# Effective electron mass, effective hole mass and band gap for a set of crystals that contain sulfur

Listed here are 7 crystals that contain sulfur together with their effective electron mass, effective hole mass and band gap. The calculations used rev-vdW-DF2 as implemented in CP2K. Only the mean atomic mass is not calculated. It is fixed by the formula.

| crystal | structure | electron mass (mₑ) | mean atomic mass (u) | hole mass (mₑ) | band gap (eV) |
|---|---|---|---|---|---|
| SiS2 | C222_1 | 1.111 | 30.74 | 1.767 | 2.5 |
| SiS2 | I-42d | 0.447 | 30.74 | 1.042 | 2.8 |
| WMoSe3S | P2_1/m | 0.801 | 91.46 | 0.927 | 0.9 |
| WS2 | R3m | 0.564 | 82.65 | 0.660 | 1.0 |
| LiAuH2S2 | Pm | 0.240 | 45.01 | 0.351 | 0.7 |
| Zr3Hf2Se3S7 | P3m1 | 0.599 | 72.80 | 0.310 | 0.4 |
| ZnCd4HgS6 | Pm | 0.083 | 75.66 | 0.226 | 0.6 |

Crystals with a larger band gap mostly have a larger effective hole mass as well. SiS2 (I-42d) and SiS2 (C222_1) go against this: SiS2 (I-42d) has the larger band gap of the two (2.8 eV against 2.5 eV), yet its effective hole mass is smaller, 1.042 mₑ against 1.767 mₑ. Of all entries, SiS2 (I-42d) has the largest band gap (2.8 eV) and Zr3Hf2Se3S7 the smallest (0.4 eV).